Table entries give the maximum shift of a host atom, density of states near the Fermi level, outward shift of the neighbours and defect formation energy for 8 point defects in crystals that contain molybdenum. These values come from r2SCAN calculations carried out in the unnamed plane-wave code.

```
crystal	crystal structure	defect	max. shift of a host atom (Å)	DOS within 0.4 eV of the Fermi level (states/eV per atom)	mean outward shift of neighbours (Å)	defect formation energy (eV)
Nb4WMo5	P4/mmm	Nb-on-W antisite, cell of 40 atoms	0.016	0.6	0.016	-0.2
WMo2C3	P-6m2	C vacancy (next to 6 Mo), cell of 23 atoms	0.029	0.3	0.016	2.6
TiMo8	I4/mmm	Ti-on-Mo antisite (next to 6 Mo and 2 Ti), cell of 27 atoms	0.030	0.6	0.021	-0.3
OsMo3	Pm-3n	Os-on-Mo antisite, cell of 32 atoms	0.034	0.9	-0.005	0.3
Al5Mo	R-3c	Mo vacancy, cell of 35 atoms	0.066	0.3	-0.007	3.3
NbMoN2	P-6m2	N vacancy, cell of 47 atoms	0.068	0.4	-0.058	0.4
Al2Mo	P4/mmm	Mo vacancy, +0.75% biaxial strain in the (001) plane, cell of 47 atoms	0.102	0.5	-0.038	2.1
TiMo	Cmmm	Mo vacancy, cell of 31 atoms	0.163	1.1	-0.018	2.9
```

The table shows a tendency for the maximum shift of a host atom to decrease as the outward shift of the neighbours increases. The tendency does not hold for the Mo vacancy in TiMo and the N vacancy in NbMoN2. Of the two, the Mo vacancy in TiMo has the larger outward shift of the neighbours, at −0.018 Å compared with −0.058 Å. Its maximum shift of a host atom, however, is larger: 0.163 Å compared with 0.068 Å. The maximum shift of a host atom ranges from 0.016 Å for the Nb-on-W antisite in Nb4WMo5 to 0.163 Å for the Mo vacancy in TiMo. Only neutral defects are considered. The energies assume that atoms are exchanged with the pure elements.